Each of the 6 crystals that contain barium in this table has its maximum atomic spin moment, degree of spin polarisation near the Fermi level and density of states near the Fermi level given, calculated with PW91 in SIESTA. The crystal structures were relaxed beforehand with PBE, a different method from the one used here.

| crystal | structure | max. spin moment of an atom (μB) | degree of spin polarisation (%) | DOS within 0.2 eV of the Fermi level (states/eV per atom) |
|---|---|---|---|---|
| Ba2CuS3 | P-6 | 0.305 | 35.62 | 0.7 |
| Ba2CuSe3 | P-6 | 0.248 | 18.67 | 0.8 |
| BaCoCuAs2 | I-4m2 | 0.871 | 28.47 | 0.8 |
| BaSrMgReO6 | F-43m | 0.657 | 77.24 | 0.4 |
| BaHfTi2O6 | R32 | 0.734 | 65.26 | 0.3 |
| Ba2LaIrO6 | Fm-3m | 1.106 | 83.68 | 0.4 |

Crystals with a higher degree of spin polarisation near the Fermi level mostly have a lower density of states near the Fermi level. BaHfTi2O6 and Ba2LaIrO6 are one counterexample. The degree of spin polarisation near the Fermi level of Ba2LaIrO6 (83.68 %) is higher than that of BaHfTi2O6 (65.26 %), but the density of states near the Fermi level of Ba2LaIrO6 (0.4 states/eV per atom) is higher than that of BaHfTi2O6 (0.3 states/eV per atom). Mean density of states near the Fermi level: 0.4 states/eV per atom for the 3 crystals that contain oxygen, 0.8 states/eV per atom for all others.